The table below covers 9 crystals that contain germanium and gives the mean nearest-neighbour distance, band gap and effective electron mass of each. LDA calculations in SIESTA supply every value.

```
crystal        structure  mean nearest-neighbour distance (Å)  band gap (eV)  electron mass (mₑ)
TiSi2GeO8           P3m1                                1.658            4.5                 3.6
Ge2OF5              C2/m                                1.841            3.1                 0.6
Hf2SiGeO8            P-1                                1.851            2.7                 0.8
SiGePb2O8           C2/m                                1.876            0.4                 0.5
Zr2TiGeO8             Cm                                1.886            3.2                 2.0
KGaGeO4             P6_3                                1.920            3.1                 0.4
GePbC2             P-6m2                                2.027            0.4                 0.1
Rb3Ge3I6Br2Cl         Cm                                2.868            0.4                 0.1
Sc2Ge2Te5          P-3m1                                2.877            0.5                 0.5
```

The 6 crystals that contain oxygen have a mean band gap of 2.8 eV. The others average 0.4 eV. A larger band gap generally goes with a larger effective electron mass in this table. KGaGeO4 and Hf2SiGeO8 run against this tendency: KGaGeO4 has the larger band gap (3.1 eV against 2.7 eV), yet its effective electron mass is smaller (0.4 mₑ against 0.8 mₑ).